### Density of states near the Fermi level, change in volume per atom, substitution energy and distance to the site's neighbours of point defects in crystals that contain vanadium

The table below lists the density of states near the Fermi level, change in volume per atom, substitution energy and distance to the site's neighbours of 12 point defects in crystals that contain vanadium, all calculated with r2SCAN+rVV10 in the unnamed code.

<table>
<tr><th>crystal</th><th>crystal structure</th><th>defect</th><th>DOS within 0.4 eV of the Fermi level (states/eV per atom)</th><th>change in volume (%)</th><th>substitution energy (eV)</th><th>mean distance to neighbours (Å)</th></tr>
<tr><td>TaV2</td><td>cubic Laves</td><td>Nb-doped, cell of 24 atoms</td><td>1.3</td><td>0.13</td><td>0.2</td><td>2.979</td></tr>
<tr><td>VPt3</td><td>I4/mmm</td><td>Pd-doped, cell of 32 atoms</td><td>0.8</td><td>−0.12</td><td>0.1</td><td>2.739</td></tr>
<tr><td>V2Se</td><td>P4/nmm</td><td>Te-doped, cell of 24 atoms</td><td>0.8</td><td>2.61</td><td>1.1</td><td>2.738</td></tr>
<tr><td>V2H</td><td>C2/m</td><td>Bi-doped, cell of 36 atoms</td><td>0.6</td><td>4.62</td><td>1.1</td><td>2.729</td></tr>
<tr><td>V3Co</td><td>Pm-3n</td><td>Nb-doped, cell of 32 atoms</td><td>0.9</td><td>1.36</td><td>0.6</td><td>2.725</td></tr>
<tr><td>VRu</td><td>CsCl type</td><td>W-doped, cell of 32 atoms</td><td>1.3</td><td>1.01</td><td>1.2</td><td>2.725</td></tr>
<tr><td>V3Cu2</td><td>I4/mmm</td><td>Zn-doped, cell of 25 atoms</td><td>0.7</td><td>0.64</td><td>−0.1</td><td>2.710</td></tr>
<tr><td>VIr3</td><td>Cu3Au type</td><td>Pt-doped, cell of 32 atoms</td><td>0.6</td><td>0.20</td><td>0.1</td><td>2.705</td></tr>
<tr><td>VPt3S8</td><td>P-3m1</td><td>Nb-doped, cell of 36 atoms</td><td>0.3</td><td>2.23</td><td>−1.0</td><td>2.486</td></tr>
<tr><td>VB2</td><td>P6/mmm</td><td>Ti-doped, cell of 24 atoms</td><td>0.4</td><td>1.16</td><td>−1.0</td><td>2.307</td></tr>
<tr><td>VMoN2</td><td>P6_3/mmc</td><td>Ni-doped, cell of 32 atoms</td><td>0.4</td><td>0.54</td><td>4.8</td><td>2.142</td></tr>
<tr><td>Ti3VAl2C2</td><td>P3m1</td><td>Ta-doped, cell of 32 atoms</td><td>0.4</td><td>0.26</td><td>0.3</td><td>2.134</td></tr>
</table>

In general, the density of states near the Fermi level and the distance to the site's neighbours go up together, although not in every case. This does not hold for W-doped VRu and Pd-doped VPt3, though: the density of states near the Fermi level of W-doped VRu is higher (1.3 states/eV per atom compared with 0.8 states/eV per atom), yet its distance to the site's neighbours is smaller than that of Pd-doped VPt3 (2.725 Å compared with 2.739 Å). Likewise, for Ni-doped VMoN2 and Nb-doped VPt3S8 the density of states near the Fermi level is higher for Ni-doped VMoN2 (0.4 states/eV per atom against 0.3 states/eV per atom), but the distance to the site's neighbours does not go along with it: 2.142 Å for Ni-doped VMoN2 is smaller than 2.486 Å for Nb-doped VPt3S8. Looking at the distance to the site's neighbours, the two ends are Nb-doped TaV2 (2.979 Å) and Ta-doped Ti3VAl2C2 (2.134 Å).